Calculations with r2SCAN, run in the unnamed code, supplied the effective electron mass, band gap and mean nearest-neighbour distance of the 9 crystals that contain oxygen collected in the table below.

```
crystal,electron mass (mₑ),band gap (eV),mean nearest-neighbour distance (Å)
La2ScInO6 (C2/m),1.359,4.738,2.147
ThZr2O6 (C2/m),1.697,5.019,2.068
Na2TaNbO6 (R3),0.761,3.286,2.005
HfO2 (Pca2_1),1.985,4.943,2.060
Pb2SO5 (C2/m),0.591,3.609,1.791
Mg2ZnCdO4 (P3m1),0.308,1.251,1.990
Y2ScAlO6 (C2/m),0.976,4.843,1.984
ZnO (rock salt),0.215,1.567,2.134
SrSc2ZrO6 (P4/mmm),0.852,1.687,2.131
```

At one end of the range stands La2ScInO6, whose mean nearest-neighbour distance of 2.147 Å is the largest here. At the other end is Pb2SO5, with 1.791 Å. The mean nearest-neighbour distance and the effective electron mass show no clear connection in this table. La2ScInO6 and ZnO are almost identical in mean nearest-neighbour distance, at 2.147 Å and 2.134 Å, yet their effective electron mass differs clearly: 1.359 mₑ against 0.215 mₑ.